## A table of density, effective hole mass and effective electron mass for crystals of space group Amm2 that contain nitrogen

Here, 8 crystals of space group Amm2 that contain nitrogen are listed with their density, effective hole mass and effective electron mass. Each value was computed with r2SCAN in the unnamed plane-wave code.

<table>
<tr><th>crystal</th><th>density (g/cm³)</th><th>hole mass (mₑ)</th><th>electron mass (mₑ)</th></tr>
<tr><td>SnH5CI3N2</td><td>3.454</td><td>0.13</td><td>0.258</td></tr>
<tr><td>SnPN3</td><td>4.641</td><td>0.90</td><td>0.515</td></tr>
<tr><td>YScInN3</td><td>5.332</td><td>0.67</td><td>0.330</td></tr>
<tr><td>CsCN</td><td>3.437</td><td>1.99</td><td>0.688</td></tr>
<tr><td>Sc6Al3GaN10</td><td>4.474</td><td>0.35</td><td>0.272</td></tr>
<tr><td>Sc6AlGa3N10</td><td>5.058</td><td>0.34</td><td>0.292</td></tr>
<tr><td>SiPN3</td><td>3.109</td><td>0.74</td><td>0.525</td></tr>
<tr><td>GePN3</td><td>4.113</td><td>0.85</td><td>0.449</td></tr>
</table>

Crystals with a larger effective hole mass tend to have a larger effective electron mass as well. This is a general trend and not a strict rule. Comparing SnPN3 and SiPN3 shows an exception. The effective hole mass is larger for SnPN3 (0.90 mₑ) than for SiPN3 (0.74 mₑ). The effective electron mass, however, is smaller for SnPN3 (0.515 mₑ) than for SiPN3 (0.525 mₑ). The mean effective electron mass differs between two groups. It is 0.298 mₑ for the 3 crystals that contain scandium. It is 0.487 mₑ for the others.